Below are 8 crystals of space group R3m. Their volume per atom and density of states near the Fermi level were computed at the PBE level with CP2K.

\begin{tabular}{lrr}
\hline
crystal & volume per atom (Å³) & DOS within 0.2 eV of the Fermi level (states/eV per atom) \\
\hline
Ti2CN & 12.631 & 0.423 \\
Zr2Hf2CN2 & 13.872 & 0.452 \\
Pt4Si3Ge & 15.599 & 0.237 \\
Ge2SnC2 & 16.043 & 0.291 \\
GeSn2C2 & 17.834 & 0.265 \\
GePb5C2 & 26.223 & 0.322 \\
Ge2SnPb2 & 34.219 & 0.213 \\
AgInTe2 & 35.502 & 0.194 \\
\hline
\end{tabular}

Compare any two crystals in the table. In most cases, the one with the larger volume per atom has the lower density of states near the Fermi level. GePb5C2 and Pt4Si3Ge run against this tendency. Although GePb5C2 has the larger volume per atom (26.223 Å³, compared with 15.599 Å³ for Pt4Si3Ge), its density of states near the Fermi level of 0.322 states/eV per atom is higher than the 0.237 states/eV per atom of Pt4Si3Ge. The mean density of states near the Fermi level depends on the group. It is 0.351 states/eV per atom for the 5 crystals that contain carbon. It is 0.215 states/eV per atom for those that do not.